We calculated the density of states near the Fermi level and defect formation energy of 10 point defects in crystals that contain nitrogen with PBEsol as implemented in VASP, and the values are collected in the table.

| crystal | crystal structure | defect | DOS within 0.4 eV of the Fermi level (states/eV per atom) | defect formation energy (eV) |
|---|---|---|---|---|
| TiMoN2 | P-3m1 | B interstitial, cell of 37 atoms | 0.30 | 2.2 |
| ZrTi2N3 | I4/mmm | N vacancy (next to 2 Ti and 4 Zr), cell of 29 atoms | 0.42 | 3.2 |
| Ti4CN3 | P4/mmm | N vacancy (site 2 of 2), cell of 31 atoms | 0.39 | 2.8 |
| ZrTi5N6 | P-3m1 | N vacancy (site 2 of 3), cell of 47 atoms | 0.39 | 2.9 |
| HfTiCN | R-3m | C interstitial, cell of 33 atoms | 0.31 | 4.9 |
| TiN | NiAs type | Ti vacancy, cell of 35 atoms | 0.35 | 1.1 |
| Ta4CN | P-3m1 | N vacancy, cell of 23 atoms | 0.52 | 3.6 |
| TaNb3N4 | P-6m2 | Nb vacancy (site 1 of 2), cell of 31 atoms | 0.26 | 4.0 |
| Ti2NbCN2 | P3m1 | C vacancy, cell of 23 atoms | 0.42 | 1.0 |
| HfTa2Nb3N6 | Amm2 | N vacancy (next to 3 Nb and 3 Ta), cell of 23 atoms | 0.32 | 2.9 |

The density of states near the Fermi level was highest for the N vacancy in Ta4CN (0.52 states/eV per atom) and lowest for the Nb vacancy in TaNb3N4 (0.26 states/eV per atom). The data gave no indication that the defect formation energy and the density of states near the Fermi level were related. For the 4 crystals that contain carbon, the density of states near the Fermi level averaged 0.41 states/eV per atom. The other crystals averaged 0.34 states/eV per atom. Only neutral defects were considered, with energies referenced to exchange of atoms with the pure elements.